## Results for crystals that contain tin: minimum optical phonon frequency, maximum zone-centre phonon frequency without LO shift and band gap

The following table gives the minimum optical phonon frequency, maximum zone-centre phonon frequency without LO shift and band gap for 6 crystals that contain tin. The values are results of TPSS calculations run in VASP 6.6.1.

<table>
<tr><th>crystal</th><th>structure</th><th>min. optical phonon at Γ (cm⁻¹)</th><th>max. phonon at Γ, no LO shift (cm⁻¹)</th><th>band gap (eV)</th></tr>
<tr><td>Hg2Sn</td><td>antifluorite</td><td>58</td><td>83.7</td><td>0.00</td></tr>
<tr><td>LaSn3</td><td>Cu3Au type</td><td>61</td><td>146.9</td><td>0.00</td></tr>
<tr><td>Mg2Sn</td><td>antifluorite</td><td>187</td><td>216.0</td><td>0.00</td></tr>
<tr><td>SiSn</td><td>wurtzite</td><td>44</td><td>340.9</td><td>0.20</td></tr>
<tr><td>GeSnO4</td><td>Cmmm</td><td>116</td><td>780.2</td><td>0.88</td></tr>
<tr><td>SnSiO4</td><td>Pc</td><td>49</td><td>1070.7</td><td>2.70</td></tr>
</table>

The band gap and the maximum zone-centre phonon frequency without LO shift show a broad tendency to go together. Crystals with a larger band gap mostly also have a higher maximum zone-centre phonon frequency without LO shift.